The entries of the following table give the band gaps of 10 crystals that contain magnesium, as computed with PBEsol0 in VASP 6.6.1. Before these calculations, the structures were relaxed with a different method, PBE. The column for the mean atomic mass requires no calculation, as its values are determined by the chemical formula alone.

```
crystal                    mean atomic mass (u)  band gap (eV)
MgZn5O6 (P-3m1)                              37          3.460
Mg2HfTiO6 (Fm-3m)                            37          3.176
MgZnO2 (P3m1)                                30          3.989
Mg2HfSiO6 (R3)                               35          7.252
MgSiO3 (C2/c)                                20          6.899
MgSnO3 (cubic perovskite)                    38          2.996
Mg2VInO6 (Cc)                                31          4.277
Mg2VAlO6 (Cc)                                22          5.311
Mg2SiSnO6 (R3)                               29          5.770
Mg2ScVO6 (Cc)                                24          4.308
```

Of the crystals listed, Mg2HfSiO6 has the largest band gap (7.252 eV), while the smallest band gap belongs to MgSnO3 (2.996 eV). Sorting the crystals by mean atomic mass reveals a general tendency for the band gap to be smaller where the mean atomic mass is higher. A counterexample is provided by Mg2HfSiO6, whose mean atomic mass of 35 u is higher than the 24 u of Mg2ScVO6, while its band gap of 7.252 eV is larger than that of Mg2ScVO6, which is 4.308 eV. Averaged over the 3 crystals that contain silicon, the band gap is 6.640 eV, compared with 3.931 eV for the others.